Values of band gap and surface energy in films that contain oxygen

For 9 films that contain oxygen, the band gap and surface energy given below were calculated with PBEsol using VASP.

```
crystal         crystal structure    film  band gap (eV)  surface energy (J/m²)
EuO(110)                rock salt   7.0 Å          0.000                  1.166
MgZnO2(11-20)                 R3m   4.8 Å          2.033                  1.265
ScAl2InO6(010)             P2_1/c   7.7 Å          2.364                  1.217
GeSnO4(010)                  Cmmm  16.4 Å          0.851                  1.156
TiSiO4(001)                  P2/c   6.7 Å          1.700                  1.315
MgSiO3(11-20)                 R3c   9.7 Å          3.625                  1.433
SrCa4O5(010)                 C2/m   3.4 Å          2.311                  1.165
TiGeO4(100)                Pmn2_1   5.8 Å          2.926                  1.284
NbGaO4(001)                  C2/m  12.6 Å          3.415                  0.677
```

Across the table, the band gap and the surface energy vary without a recognizable connection. Among the crystals listed, MgSiO3(11-20) has the highest surface energy, at 1.433 J/m², and NbGaO4(001) the lowest surface energy, at 0.677 J/m².